## Results table: density, volume per atom and band gap of crystals that contain cadmium

For 14 crystals that contain cadmium, the density, volume per atom and band gap were calculated in the unnamed plane-wave code at the PBEsol level and are listed below. The mean atomic mass is not a calculated result. It follows directly from the formula.

```
crystal             density (g/cm³)  volume per atom (Å³)  band gap (eV)  mean atomic mass (u)
Zn2Cd3O5 (I4/mmm)              7.74                 11.76           0.00                 54.80
Mg3CdO4 (Pm)                   4.02                 12.88           1.73                 31.17
AlCd2AgO4 (I-42m)              6.20                 14.20           0.00                 52.96
SrCd2O3 (Cmmm)                 6.27                 15.91           0.00                 60.07
ZrInCdNi2 (Cmmm)               8.71                 16.61           0.00                 87.17
CdCuSeS (R3m)                  6.70                 17.79           0.00                 71.75
Cd3SeS2 (P-3m1)                6.48                 20.51           0.00                 80.05
CdZnS2 (P3m1)                  4.59                 21.87           1.23                 60.48
ZnCd2S3 (P3m1)                 4.69                 22.80           1.15                 64.40
ZnBe2Cd3Se6 (P1)               5.41                 22.88           1.26                 74.54
Cd2TeS (Pmmn)                  6.85                 23.31           0.00                 96.12
ZnCd7Te8 (P3m1)                5.83                 33.32           0.72                117.07
Mg2CdHg2Te5 (Imm2)             5.87                 33.95           0.59                120.02
Sr2CdPt (R3m)                  5.76                 34.76           0.00                120.68
```

Crystals with a higher mean atomic mass mostly have a larger volume per atom as well, though not in every case. Compare ZrInCdNi2 with ZnCd2S3. The mean atomic mass of ZrInCdNi2 is higher (87.17 u against 64.40 u), yet its volume per atom (16.61 Å³) is smaller than that of ZnCd2S3 (22.80 Å³). Another departure from the trend involves CdCuSeS and CdZnS2. Although the mean atomic mass of CdCuSeS is higher (71.75 u versus 60.48 u), its volume per atom of 17.79 Å³ is smaller than the value of 21.87 Å³ for CdZnS2. Averaged over the 4 crystals that contain oxygen, the volume per atom is 13.69 Å³, against 24.78 Å³ for the rest. Of all entries, Sr2CdPt has the largest volume per atom at 34.76 Å³, while Zn2Cd3O5 has the smallest at 11.76 Å³.

As a caveat, a calculation of this type cannot confirm that all of these crystals can be made. Some are known only on paper.